For 7 crystals that contain lanthanum, the mean nearest-neighbour distance and formation energy were calculated with MACE-MPA-0 using MACE. The results are collected in the following table.

```
crystal	structure	mean nearest-neighbour distance (Å)	formation energy (eV/atom)
AcLa7	Fm-3m	3.77	0.01
La2CoCuSb4	P-4m2	2.92	-0.68
La3Pt3As4	I-43d	2.78	-1.11
La2Al4Cu3Ag3	Amm2	2.72	-0.35
LaMnSi	P4/nmm	2.64	-0.54
La2VCoS6	P4/mmm	2.46	-1.15
LaSiB12	P4/mmm	1.87	-0.07
```

Of all crystals listed, AcLa7 shows the highest formation energy (0.01 eV/atom). At the other end of the range stands La2VCoS6, with −1.15 eV/atom. No clear relation between mean nearest-neighbour distance and formation energy can be seen in this table.